Calculated maximum zone-centre phonon frequency without LO shift and lattice parameter c for crystals of space group R3c

For 12 crystals of space group R3c, maximum zone-centre phonon frequency without LO shift and lattice parameter c were calculated with MACE-MPA-0+D3(BJ) using MACE. The results are tabulated below. The mean atomic mass is not a calculated result but follows from the formula.

| crystal | max. phonon at Γ, no LO shift (cm⁻¹) | c (Å) | mean atomic mass (u) |
|---|---|---|---|
| NaNbSe3 | 255.42 | 17.49 | 70.6 |
| NaTaSe3 | 265.20 | 17.21 | 88.2 |
| LiNbS3 | 422.63 | 17.06 | 39.2 |
| NaNbS3 | 444.75 | 16.86 | 42.4 |
| ScBiO3 | 639.00 | 14.52 | 60.4 |
| ScInO3 | 623.45 | 14.51 | 41.6 |
| ZrZnO3 | 713.63 | 14.42 | 40.9 |
| HfZnO3 | 746.59 | 14.29 | 58.4 |
| GaInO3 | 623.67 | 13.91 | 46.5 |
| NaNbO3 | 902.39 | 13.88 | 32.8 |
| AlInO3 | 673.04 | 13.40 | 38.0 |
| NaSbO3 | 803.51 | 13.39 | 38.5 |

Where the lattice parameter c is larger, the maximum zone-centre phonon frequency without LO shift is mostly lower. Against this tendency, ZrZnO3 has a larger lattice parameter c than GaInO3 (14.42 Å against 13.91 Å) and still a higher maximum zone-centre phonon frequency without LO shift (713.63 cm⁻¹ against 623.67 cm⁻¹). Down the group, the maximum zone-centre phonon frequency without LO shift declines steadily: NaNbO3 902.39 cm⁻¹, NaNbS3 444.75 cm⁻¹, NaNbSe3 255.42 cm⁻¹.